Calculated values of volume per atom and density across crystals of space group I4/mmm

What follows is a table of volume per atom and density for 16 crystals of space group I4/mmm, computed with the unnamed code at the PBE level. The column with the mean atomic mass is taken from the formula of each crystal rather than from the calculations. PBE usually gives volumes slightly larger than measured ones, and so densities that are slightly too low.

```
crystal,mean atomic mass (u),volume per atom (Å³),density (g/cm³)
NaEuC4,37,25.4,2.4
FeNi3,58,11.1,8.7
Ti2RuC3,39,10.0,6.4
V,51,13.5,6.3
KCd2,88,33.7,4.3
Be3Sn,36,13.0,4.7
Zr4Ag,95,24.6,6.4
CuSi3,37,13.9,4.4
Cu2Os,106,12.9,13.6
AlSe4,69,24.1,4.7
Rb4O,72,68.1,1.7
MgCd2O3,50,14.4,5.7
Na2H5,7,14.7,0.8
Ni3F,49,11.1,7.3
As2Se,76,23.8,5.3
As2O,55,19.2,4.8
```

Among the crystals listed, the largest volume per atom belongs to Rb4O (68.1 Å³) and the smallest volume per atom to Ti2RuC3 (10.0 Å³). The densities and volumes per atom in the table broadly move in opposite directions, so that a crystal with a higher density usually has a smaller volume per atom. An example that runs the other way is Zr4Ag, whose density of 6.4 g/cm³ is higher than the 4.7 g/cm³ of Be3Sn, while its volume per atom, 24.6 Å³, is larger than the 13.0 Å³ found for Be3Sn. Even with more volume per atom, Zr4Ag ends up denser than Be3Sn, because its mean atomic mass of 95 u exceeds the 36 u of Be3Sn by enough to compensate. Since density is simply mean atomic mass over volume per atom, nothing else is needed to explain this. The 3 crystals that contain oxygen have a mean volume per atom of 33.9 Å³, compared with 17.8 Å³ for the rest.